Crystals of space group R3m, calculated volume per atom, density and minimum direct gap

The volume per atom, density and minimum direct gap given here for 8 crystals of space group R3m were calculated, with PBE+D3(BJ) as the method and Quantum ESPRESSO as the code.

<table>
<tr><th>crystal</th><th>volume per atom (Å³)</th><th>density (g/cm³)</th><th>minimum direct gap (eV)</th></tr>
<tr><td>KS3Cl</td><td>28.1</td><td>2.02</td><td>1.495</td></tr>
<tr><td>InBSbP</td><td>21.6</td><td>5.35</td><td>0.650</td></tr>
<tr><td>Cd2TeSe</td><td>31.2</td><td>5.73</td><td>0.213</td></tr>
<tr><td>CuBiAsCl</td><td>26.6</td><td>5.97</td><td>0.662</td></tr>
<tr><td>Bi2Te2Se</td><td>31.6</td><td>7.89</td><td>0.369</td></tr>
<tr><td>KClO3</td><td>16.5</td><td>2.46</td><td>5.026</td></tr>
<tr><td>RbIO3</td><td>18.7</td><td>4.63</td><td>2.594</td></tr>
<tr><td>KSe3Cl</td><td>30.6</td><td>3.38</td><td>0.942</td></tr>
</table>

As a rule, the density tends to be lower where the minimum direct gap is larger. Against the tendency, the density of CuBiAsCl is higher than that of InBSbP (5.97 g/cm³ against 5.35 g/cm³), even though CuBiAsCl has the larger minimum direct gap (0.662 eV against 0.650 eV). The density ranges from 2.02 g/cm³ for KS3Cl to 7.89 g/cm³ for Bi2Te2Se.